The 21 point defects in crystals that contain bismuth in the table come with their distance to the site's neighbours and change in volume per atom. These are MACE-MPA-0 results from MACE 0.3.16.

| crystal | crystal structure | defect | mean distance to neighbours (Å) | change in volume (%) |
|---|---|---|---|---|
| AlGa4Bi5 | Cm | Ge-doped, cell of 30 atoms | 2.80 | 0.150 |
| AlInBiAs | P3m1 | Be-doped, cell of 36 atoms | 2.51 | −1.544 |
| BaBiO3 | C2/m | 16.7% N | 2.17 | −1.790 |
| Na2BiSbO6 | R3 | Mg-doped, cell of 40 atoms | 2.30 | −2.558 |
| ZrCoBi | half-Heusler | 6.25% Fe | 2.67 | 0.014 |
| KBiTe2 | R-3m | P-doped, −0.8% biaxial strain in the (0001) plane, cell of 28 atoms | 3.19 | −0.866 |
| SrBiClO2 | Cmcm | 25% Se | 3.68 | 0.826 |
| SrBi2O6 | P-31m | Ti-doped, cell of 27 atoms | 1.99 | −3.509 |
| BiFeO3 | R3c | Ag-doped, cell of 40 atoms | 2.28 | 1.846 |
| BiSeI | Pnma | Pb-doped, cell of 24 atoms | 3.14 | 1.280 |
| Bi7Sb | R3m | 7.14% Ge | 2.89 | −2.669 |
| Rh2Bi | antifluorite | Ge-doped, cell of 24 atoms | 2.51 | −2.279 |
| La4BiSb3 | Pm-3m | Sn-doped, cell of 32 atoms | 3.28 | −0.141 |
| MoBi6O12 | R-3 | S-doped, cell of 38 atoms | 2.62 | 6.007 |
| Ga2In2BiP3 | Cm | 25% Sn | 2.72 | 0.569 |
| GaBi | zinc blende | Cd-doped, cell of 32 atoms | 2.89 | 0.847 |
| Cu3BiS3 | P2_12_12_1 | Se-doped, cell of 28 atoms | 2.53 | 0.631 |
| YBi2ClO4 | P4/mmm | 12.5% Cd | 2.25 | 0.008 |
| Ca2NbBiO6 | Amm2 | Ta-doped, cell of 40 atoms | 1.87 | −0.137 |
| LiHf2BiO6 | R3 | Na-doped, cell of 40 atoms | 2.57 | 1.017 |
| InAu2SnBi2 | R3m | 25% As | 2.87 | −4.031 |

The table shows no clear link between change in volume per atom and distance to the site's neighbours. Among the entries, 9 contain oxygen. Their distance to the site's neighbours averages 2.41 Å, while the other crystals average 2.83 Å.